For this exercise I calculated the density of states near the Fermi level and Fermi velocity of 13 crystals of two elements with rSCAN, running GPAW 26.7.0, and collected the results in the table below. I took crystal structures that had already been relaxed with PBEsol. Unlike the other columns, the mean atomic mass needs no calculation beyond the formula.

| crystal | mean atomic mass (u) | DOS within 0.2 eV of the Fermi level (states/eV per atom) | mean Fermi velocity (×10⁵ m/s) |
|---|---|---|---|
| HfAu2 (I4/mmm) | 190.81 | 0.46 | 3.14 |
| BP (WC type) | 20.89 | 0.28 | 16.07 |
| V2Co (antifluorite) | 53.61 | 1.55 | 2.58 |
| NbCo3 (Cu3Au type) | 67.43 | 0.73 | 3.14 |
| ZnCd (WC type) | 88.89 | 0.24 | 13.15 |
| InAs (rock salt) | 94.87 | 0.52 | 8.12 |
| LaSe (rock salt) | 108.94 | 0.57 | 7.19 |
| LuH2 (fluorite) | 59.00 | 0.18 | 7.74 |
| TaB2 (P6/mmm) | 67.52 | 0.31 | 9.19 |
| TiAs (NiAs type) | 61.39 | 0.75 | 3.21 |
| Ni2Pd (CdI2 type) | 74.60 | 1.24 | 3.07 |
| ScH2 (fluorite) | 15.66 | 0.22 | 5.96 |
| LaS (rock salt) | 85.48 | 0.52 | 7.66 |

No crystal in the table has a Fermi velocity above that of BP (16.07 ×10⁵ m/s) or below that of V2Co (2.58 ×10⁵ m/s). A higher density of states near the Fermi level tends to come with a lower Fermi velocity here, although the pattern is not strict. Not every pair fits. The Fermi velocity of InAs is higher than that of ScH2 (8.12 ×10⁵ m/s against 5.96 ×10⁵ m/s), although the density of states near the Fermi level of InAs is higher (0.52 states/eV per atom against 0.22 states/eV per atom).